Here are 8 crystals of space group Pmn2_1 with their effective hole masses. The values come from PBE calculations run in GPAW. For the geometries, I used structures that had already been relaxed with rev-vdW-DF2, a different method. Mean atomic mass is just worked out from the formula, so it isn't a computed result like the other columns.

| crystal | mean atomic mass (u) | hole mass (mₑ) |
|---|---|---|
| Ge2SeS | 64.07 | 0.3 |
| Ge2IN | 71.54 | 0.4 |
| ZnSnTe2 | 109.82 | 0.4 |
| Ge2PBr | 64.03 | 0.4 |
| GeO | 44.31 | 0.5 |
| Ge2NCl | 48.68 | 0.7 |
| SnO | 67.35 | 0.9 |
| PbO | 111.60 | 2.1 |

PbO has the largest effective hole mass in the table (2.1 mₑ), and Ge2SeS has the smallest effective hole mass (0.3 mₑ). In this set, knowing the mean atomic mass doesn't tell you much about the effective hole mass. ZnSnTe2 and PbO have nearly the same mean atomic mass (109.82 u and 111.60 u), but clearly different values of effective hole mass: 0.4 mₑ and 2.1 mₑ. Look at GeO 0.5 mₑ, SnO 0.9 mₑ, PbO 2.1 mₑ: one element changes down a group, and the effective hole mass increases every time. For the 3 crystals that contain oxygen, the mean effective hole mass is 1.2 mₑ. For all the others it is 0.4 mₑ.